Below you will find 12 crystals of space group Pmma with their mean nearest-neighbour distance and minimum optical phonon frequency, all of them computed with PET-MAD-S 1.6 in UPET 0.3.1.

```
crystal,mean nearest-neighbour distance (Å),min. optical phonon at Γ (cm⁻¹)
PtMo,2.7289,91.20
TiNbSi4,2.4965,77.05
SrCd4Ir,2.8097,31.48
TaSbO5,1.9344,-67.82
SiSn,2.5604,78.20
TiPd,2.7292,86.49
VMoC2,2.1331,164.94
WMo3,2.7374,93.49
NbWAsC,2.2660,92.26
NbWPC,2.2419,117.18
TiWO4,1.9293,-56.39
NiMo,2.5842,87.11
```

Comparing the mean nearest-neighbour distance with the minimum optical phonon frequency, there is no clear relation between them for this set of crystals. Of all the crystals here, SrCd4Ir has the largest mean nearest-neighbour distance (2.8097 Å), while TiWO4 has the smallest (1.9293 Å). To read the phonon table: negative frequencies are imaginary frequencies. When one appears, the structure cannot be stable in this form.